## Worked example: formation energy, Drude plasma energy and lattice parameter a of crystals with the cubic Laves structure

The table below lists the calculated formation energy, Drude plasma energy and lattice parameter a of 8 crystals with the cubic Laves structure, obtained with PBEsol in the unnamed plane-wave code.

| crystal | formation energy (eV/atom) | Drude plasma energy (eV) | a (Å) |
|---|---|---|---|
| BeCu2 | 0.344 | 8.07 | 6.547 |
| Cu2Ag | 0.067 | 6.84 | 6.827 |
| InCu2 | −0.028 | 6.41 | 7.025 |
| CaPt2 | −0.919 | 4.81 | 7.604 |
| CaPd2 | −0.684 | 4.07 | 7.607 |
| ZrZn2 | −0.314 | 4.05 | 7.278 |
| TaZn2 | −0.122 | 3.94 | 7.005 |
| CaNi2 | −0.177 | 3.25 | 7.067 |

Of all entries, BeCu2 shows the highest formation energy (0.344 eV/atom), while CaPt2 shows the lowest (−0.919 eV/atom). Formation energy and lattice parameter a tend to move in opposite directions here, a higher formation energy mostly coming with a smaller lattice parameter a. InCu2 runs against this trend. Its formation energy is higher than that of TaZn2 (−0.028 eV/atom against −0.122 eV/atom), yet its lattice parameter a is larger (7.025 Å against 7.005 Å). Along CaNi2 −0.177 eV/atom, CaPd2 −0.684 eV/atom, CaPt2 −0.919 eV/atom, where one element moves down its group, the formation energy goes down with each step. Averaged over the 3 crystals that contain calcium, the formation energy comes to −0.593 eV/atom, compared with −0.011 eV/atom for the rest.